## Band gaps in crystals that contain lithium

For this comparison I took 13 crystals that contain lithium and calculated their band gaps with MS2, using GPAW 26.7.0. The geometries were relaxed beforehand, using PBE. No calculation lies behind the mean atomic mass. The formula fixes it.

\begin{tabular}{lrrr}
\hline
crystal & structure & mean atomic mass (u) & band gap (eV) \\
\hline
Li6Br3N & I4/m & 29.54 & 2.703 \\
LiInTe2 & I-42d & 94.24 & 1.770 \\
Li4InAg3S4 & P-43m & 49.54 & 1.101 \\
LiSc2Ga2 & P4/mbm & 47.26 & 0.000 \\
LiCu2SbI6 & P4/m & 101.72 & 0.204 \\
LiInSe & P4/mmm & 66.91 & 0.000 \\
NaLiTaNbS6 & R3 & 49.61 & 1.105 \\
NaLiTaNbO6 & R3 & 39.98 & 3.477 \\
Li2TaNbO6 & P4/m & 38.37 & 2.265 \\
SrLi2Ta2O7 & I4/mmm & 47.95 & 2.379 \\
LiAu2SbI6 & P4/m & 128.40 & 0.164 \\
KLi4Ag3S4 & P-43m & 43.23 & 1.195 \\
SrLi2Nb2O7 & I4/mmm & 33.28 & 1.860 \\
\hline
\end{tabular}

Crystals with a larger band gap mostly turn out to have a lower mean atomic mass. LiInTe2 and LiSc2Ga2 break the pattern. With 1.770 eV, LiInTe2 has the larger band gap (against 0.000 eV for LiSc2Ga2), while its mean atomic mass of 94.24 u is higher than the 47.26 u of LiSc2Ga2.